We ran SCAN calculations in VASP on 9 crystals of two elements, and the table shows the resulting density of states near the Fermi level and Fermi velocity. Structure relaxation was done separately with PBEsol before the calculations shown here. The mean atomic mass is included for reference and is fixed by the formula, not by any calculation.

| crystal | structure | mean atomic mass (u) | DOS within 0.2 eV of the Fermi level (states/eV per atom) | mean Fermi velocity (×10⁵ m/s) |
|---|---|---|---|---|
| ZnCu | P4/mmm | 64.46 | 0.2 | 13.819 |
| PtSi | CsCl type | 111.58 | 0.3 | 10.555 |
| PtSn | NiAs type | 156.90 | 0.3 | 10.429 |
| W2Mo | CdI2 type | 154.54 | 0.4 | 8.489 |
| BiTe3 | R3m | 147.94 | 0.6 | 7.908 |
| ZrPt | Cmcm | 143.15 | 0.4 | 4.908 |
| FeCo3 | Pmmm | 58.16 | 0.5 | 4.859 |
| WN | zinc blende | 98.92 | 0.9 | 4.823 |
| FeNi | WC type | 57.27 | 0.7 | 3.964 |

The highest density of states near the Fermi level in the table belongs to WN (0.9 states/eV per atom), and the lowest to ZnCu (0.2 states/eV per atom). Sorting the table by Fermi velocity shows the density of states near the Fermi level mostly falling, so crystals with a higher Fermi velocity usually have a lower density of states near the Fermi level. One exception to this is BiTe3, which has a higher Fermi velocity than ZrPt (7.908 ×10⁵ m/s against 4.908 ×10⁵ m/s), yet its density of states near the Fermi level of 0.6 states/eV per atom is higher than the 0.4 states/eV per atom of ZrPt.